Results for point defects in crystals that contain selenium: defect formation energy and gap between filled and empty levels

Below are calculated values for 6 point defects in crystals that contain selenium. The table gives the defect formation energy and gap between filled and empty levels, computed with PBE+D3(BJ) in Quantum ESPRESSO 7.5.

| crystal | crystal structure | defect | defect formation energy (eV) | gap between filled and empty levels (eV) |
|---|---|---|---|---|
| GeSn3Se8 | P2/m | Sn vacancy (site 3 of 3), cell of 23 atoms | 3.16 | 0.000 |
| Ga2In2SeS3 | P3m1 | Ga vacancy (site 1 of 2), +1.5% biaxial strain in the (0001) plane, cell of 31 atoms | 2.86 | 0.000 |
| SnSe2 | CdI2 type | Sn vacancy, cell of 26 atoms | 2.83 | 0.112 |
| BiSeI | Pnma | I vacancy, cell of 23 atoms | 2.41 | 0.000 |
| Bi4Se3 | R-3m | Se vacancy (6-fold site), cell of 27 atoms | 2.21 | 0.044 |
| Ga3InSe3S | P3m1 | Ga interstitial, cell of 33 atoms | 1.50 | 0.000 |

Across these crystals, the defect formation energy says little about the gap between filled and empty levels. The defect formation energy ranges from 1.50 eV for the Ga interstitial in Ga3InSe3S to 3.16 eV for the Sn vacancy in GeSn3Se8. The defect formation energy of the Ga vacancy in Ga2In2SeS3 is 2.86 eV, close to the 2.83 eV of the Sn vacancy in SnSe2. The gap between filled and empty levels, however, is 0.000 eV for the Ga vacancy in Ga2In2SeS3 and 0.112 eV for the Sn vacancy in SnSe2.

We consider neutral defects only. Their energies assume that atoms are exchanged with the pure elements.